Here are shear modulus, density and volume per atom of 9 crystals that contain bromine. Every number comes from a PET-OMat-S+D3(BJ) calculation in UPET 0.3.1.

| crystal | structure | shear modulus (GPa) | density (g/cm³) | volume per atom (Å³) |
|---|---|---|---|---|
| RbKIBr | P4/mmm | 6 | 3.24 | 42.4 |
| CsPbBrCl2 | P4/mmm | 9 | 4.28 | 38.1 |
| Cs2V2I3Br3 | P-3m1 | 6 | 4.66 | 35.2 |
| Cs2CaZnBr6 | Fm-3m | 12 | 4.29 | 33.0 |
| Mg2SnBr6 | C2/m | 9 | 4.13 | 28.9 |
| Cd3Br4Cl2 | P-1 | 9 | 4.79 | 28.1 |
| Mg2PBr | R3m | 11 | 2.50 | 26.4 |
| Zn6P3Br2Cl | P31m | 14 | 4.09 | 23.0 |
| SrBiBrO2 | Cmcm | 30 | 6.46 | 21.0 |

Sorting by shear modulus roughly reverses the order by volume per atom, with a higher shear modulus usually meaning a smaller volume per atom. The tendency breaks for Cs2CaZnBr6 and Cd3Br4Cl2. Although the shear modulus of Cs2CaZnBr6 (12 GPa) is higher than that of Cd3Br4Cl2 (9 GPa), the volume per atom of Cs2CaZnBr6 (33.0 Å³) is larger than that of Cd3Br4Cl2 (28.1 Å³).